Here are 11 films that contain antimony, each with its work function, net spin moment per atom and density of states near the Fermi level as calculated using LDA in SIESTA 5.4.2. Each structure had first been relaxed with PBEsol, a separate method from that used for the calculations themselves.

```
crystal,crystal structure,film,work function (eV),net moment per atom (μB),DOS within 0.2 eV of the Fermi level (states/eV per atom)
Fe2Sb3P(010),–,"13 Å, P at the surface",4.8,0.177,0.652
Co2Sb(100),P4/nmm,5.6 Å,4.6,0.739,1.344
CrSb2(010),Pnnm,13.5 Å,4.7,0.913,0.814
Cr3NiSb4(10-10),P-3m1,10.3 Å,4.8,1.103,0.646
NaMnSb(100),P4/nmm,10.8 Å,3.4,1.179,0.780
CaMn2Sb2(11-20),P-3m1,6.3 Å,3.8,1.195,0.722
MnNiSb(110),half-Heusler,8.2 Å,4.4,1.327,0.404
Mn3Sb2P(10-10),–,"10 Å, P at the surface",4.8,1.472,0.841
MnSb(10-10),–,"10 Å, Sb at the surface",4.7,1.498,0.809
Mn3Sb2As(10-10),–,"10 Å, As at the surface",4.8,1.508,0.758
Mn2Sb(100),P4/nmm,9.7 Å,4.3,1.882,1.094
```

As far as this table goes, the net spin moment per atom and the density of states near the Fermi level seem to be unrelated.